## Calculated formation energy, volume per atom and net spin moment per atom outside the frozen 4f shells for crystals of space group Im-3 that contain oxygen

Below are calculated values of the formation energy, volume per atom and net spin moment per atom outside the frozen 4f shells for 14 crystals of space group Im-3 that contain oxygen, obtained with PBE+U in VASP.

| crystal | formation energy (eV/atom) | volume per atom (Å³) | net moment per atom, without frozen 4f (μB) |
|---|---|---|---|
| DyCo3Ni4O12 | −1.44 | 9.70 | 0.100 |
| TbCo4Ni3O12 | −1.48 | 9.60 | 0.550 |
| TbCo7O12 | −1.60 | 9.20 | 0.100 |
| ErMn3Ni4O12 | −1.72 | 9.96 | 0.800 |
| PrMn4Cu3O12 | −1.84 | 10.41 | 0.797 |
| TmMn4Cu3O12 | −1.84 | 10.13 | 0.797 |
| ErMn4Cu3O12 | −1.84 | 10.15 | 0.797 |
| NdMn4Cu3O12 | −1.84 | 10.37 | 0.797 |
| SmMn4Cu3O12 | −1.85 | 10.30 | 0.797 |
| TbMn4Co3O12 | −1.95 | 10.27 | 1.100 |
| HoMn4Cr3O12 | −2.19 | 10.48 | 1.250 |
| NdMn7O12 | −2.24 | 10.82 | 1.400 |
| ErCr7O12 | −2.39 | 10.44 | 1.050 |
| TmAl4Ni3O12 | −2.56 | 9.18 | 0.050 |

At one end of the range sits NdMn7O12, whose volume per atom is 10.82 Å³, and at the other end sits TmAl4Ni3O12, with 9.18 Å³. As a rule, though not in every case, the crystals with a larger net spin moment per atom outside the frozen 4f shells are also those with a larger volume per atom. A counterexample is ErMn3Ni4O12, whose net spin moment per atom outside the frozen 4f shells (0.800 μB) is larger than that of PrMn4Cu3O12 (0.797 μB) but whose volume per atom (9.96 Å³) is smaller than the value for PrMn4Cu3O12 (10.41 Å³). The same holds for TbMn4Co3O12 relative to NdMn4Cu3O12, where the net spin moment per atom outside the frozen 4f shells is larger for TbMn4Co3O12 (1.100 μB versus 0.797 μB) while the volume per atom is smaller for TbMn4Co3O12, at 10.27 Å³ against 10.37 Å³. Taken as a group, the 9 crystals that contain manganese average 10.32 Å³ in volume per atom, against 9.62 Å³ for all other entries.